Computed Poisson's ratio, transverse speed of sound and formation energy of crystals of three elements

The values in the table were obtained from PET-OMAD-S calculations in UPET and cover the Poisson's ratio, transverse speed of sound and formation energy of 14 crystals of three elements.

```
crystal   structure  Poisson's ratio  transverse speed of sound (km/s)  formation energy (eV/atom)
InPt2As      Pmn2_1           0.3858                              1.62                     −0.3847
Cd4Se3S       P-43m           0.3752                              1.63                     −0.5785
LaGa3Pt        I4mm           0.3510                              1.80                     −0.8364
Ag6RhIr       P-6m2           0.3469                              2.02                      0.3378
HfAlPd2    P6_3/mmc           0.3361                              2.31                     −0.8459
Al3Cu2Ag       P2/m           0.3232                              2.72                     −0.1216
Nb6SnSb        Pm-3           0.3132                              2.73                     −0.2765
In2SbP          R3m           0.3120                              2.01                     −0.0851
CaCu4Pt       P-6m2           0.3109                              2.35                     −0.2869
MgMoN2        P-6m2           0.3106                              3.94                     −0.6098
Hf5GeN8       F-43m           0.3042                              3.11                     −1.4820
ZnSnAs2        Ama2           0.2873                              2.26                     −0.1336
GaSbP6          R3m           0.2428                              2.82                     −0.0202
NbMoB4         Immm           0.2321                              4.95                     −0.5548
```

Of the crystals in the table, Ag6RhIr had the highest formation energy, at 0.3378 eV/atom, and Hf5GeN8 the lowest formation energy, at −1.4820 eV/atom. In this table, the formation energy and the Poisson's ratio showed no clear relation.